Table of change in volume per atom and maximum atomic spin moment for point defects in crystals that contain manganese

Using the unnamed code with PBE, I obtained change in volume per atom and maximum atomic spin moment for 16 point defects in crystals that contain manganese. These are listed in the table.

\begin{tabular}{lrrrr}
\hline
crystal & crystal structure & defect & change in volume (\%) & max. spin moment of an atom (μB) \\
\hline
Mn5O8 & C2/m & W-doped, cell of 26 atoms & 11.40 & 3.65 \\
VMnB2O6 & R-3 & Sb-doped, cell of 40 atoms & 4.01 & 4.09 \\
MnNiP & P-62m & Se-doped, cell of 27 atoms & 2.31 & 2.45 \\
Mn3PdTe4 & C2/m & Cd-doped, cell of 32 atoms & 1.98 & 3.96 \\
MnZn & CsCl type & Cd-doped, cell of 32 atoms & 1.84 & 3.36 \\
MnFe2Ni9 & Cmmm & Cu-doped, cell of 24 atoms & 0.43 & 3.29 \\
LaMn2Si2 & I4/mmm & As-doped, cell of 25 atoms & 0.34 & 1.87 \\
MnS & I-4m2 & Zn-doped, cell of 32 atoms & 0.13 & 3.87 \\
Mn2GaTlCo4 & R-3m & Fe-doped, cell of 32 atoms & 0.05 & 2.83 \\
MnZn4Se5 & R3m & 6.67\% Br & -0.28 & 4.05 \\
MnSe & rock salt & Al-doped, cell of 28 atoms & -0.34 & 4.16 \\
KMn2As2 & I4/mmm & Co-doped, cell of 25 atoms & -0.38 & 3.06 \\
MnHgO3 & cubic perovskite & 12.5\% Ag & -0.54 & 2.29 \\
MgMnTe2 & P-4m2 & Fe-doped, cell of 32 atoms & -0.63 & 4.16 \\
Mn3SnN & R-3m & C-doped, cell of 30 atoms & -0.66 & 2.28 \\
Cs2MnTe2 & C2/c & Rb-doped, cell of 30 atoms & -0.75 & 4.11 \\
\hline
\end{tabular}

The mean maximum atomic spin moment is 4.08 μB for the 3 crystals that contain tellurium and 3.17 μB for those that do not. I see no clear relation between the maximum atomic spin moment and the change in volume per atom in this table.